This table holds calculated mean nearest-neighbour distance and minimum optical phonon frequency for 6 crystals that contain tellurium. The calculations used PET-MAD-S 1.6 and were run in UPET.

```
crystal,mean nearest-neighbour distance (Å),min. optical phonon at Γ (cm⁻¹)
ZnTe (P6_422),2.693,54
SrAu4TeC (R3m),2.539,-40
SnPbTe2 (P4/mmm),3.235,-46
Cd3SnTe2Se2 (Pmmm),2.954,-50
PbBi2Te4 (I-4m2),3.133,-68
V3Cu2TeS6 (P-62m),2.326,-70
```

For these crystals, the minimum optical phonon frequency and the mean nearest-neighbour distance appear unrelated. ZnTe has the highest minimum optical phonon frequency in the table, at 54 cm⁻¹. V3Cu2TeS6 has the lowest, at −70 cm⁻¹.

In the table below, a phonon frequency with a minus sign is imaginary. The structure is then not stable in the form given.